All the values in the table below come from calculations, not measurements: HSE06@PBE in GPAW 26.7.0 was used to work out the electron affinity, band gap and ionisation energy of 11 films with (100) faces. Before these calculations, the crystal structures were relaxed with a different method, PBEsol.

```
crystal	crystal structure	film	electron affinity (eV)	band gap (eV)	ionisation energy (eV)
Al2InP3(100)	I-4m2	5.9 Å	4.804	1.073	5.88
BaZnAsF(100)	P4/nmm	4.2 Å	2.615	1.746	4.36
Al4GaAs5(100)	Imm2	8.0 Å	3.918	1.772	5.69
SiGeO4(100)	C2/m	13.1 Å	5.687	2.115	7.80
Ga3AsP2(100)	Imm2	3.9 Å	3.452	2.438	5.89
Cd3Te2Se(100)	I-4m2	4.5 Å	3.307	2.506	5.81
Li3SbO4(100)	I4/mmm	10.4 Å	3.680	3.466	7.15
CdSO4(100)	Pmn2_1	13.0 Å	4.119	4.898	9.02
MgZnGe3O8(100)	–	10 Å, Zn at the surface	3.263	5.013	8.28
MgSiO3(100)	C2/m	6.2 Å	2.398	6.705	9.10
CsHF2(100)	I4/mcm	6.1 Å	0.985	8.387	9.37
```

- In most cases, a crystal whose ionisation energy is higher also has a larger band gap.
- Compare Al2InP3(100) with Al4GaAs5(100). Although Al2InP3(100) has the higher ionisation energy of the two (5.88 eV and 5.69 eV), its band gap of 1.073 eV is smaller than the 1.772 eV of Al4GaAs5(100).
- SiGeO4(100) and Cd3Te2Se(100) form another exception: SiGeO4(100) has the higher ionisation energy (7.80 eV against 5.81 eV), yet its band gap of 2.115 eV is smaller than that of Cd3Te2Se(100), which is 2.506 eV.
- The band gap ranges from 1.073 eV for Al2InP3(100) up to 8.387 eV for CsHF2(100).
- Splitting the table in two is useful here: the 3 crystals that contain arsenic average 1.985 eV in band gap, and the others average 4.270 eV.